Density of states near the Fermi level and density across crystals of space group Pm

This covers 8 crystals of space group Pm. For each one the table gives density of states near the Fermi level and density, calculated with PBEsol in VASP 6.6.1.

```
crystal        DOS within 0.2 eV of the Fermi level (states/eV per atom)  density (g/cm³)
Ti3Ta2WSi2                                                          1.22             9.90
Ni3Ag3Mo2                                                           0.84            10.31
ZrTi2PtSi4                                                          0.58             6.68
ZrTa3Si4                                                            0.49             9.97
ZrNb3CN3                                                            0.38             8.09
Ag2PdSn                                                             0.36            10.64
CoPdPt2Si2Ge2                                                       0.29            10.82
NiPd3Pt2Si3                                                         0.21            11.48
```

Crystals with a higher density of states near the Fermi level mostly have a lower density. It's a tendency, not a rule. Ni3Ag3Mo2 and ZrNb3CN3 go against this. Ni3Ag3Mo2 has the higher density of states near the Fermi level of the two (0.84 states/eV per atom against 0.38 states/eV per atom), but its density is higher: 10.31 g/cm³ against 8.09 g/cm³.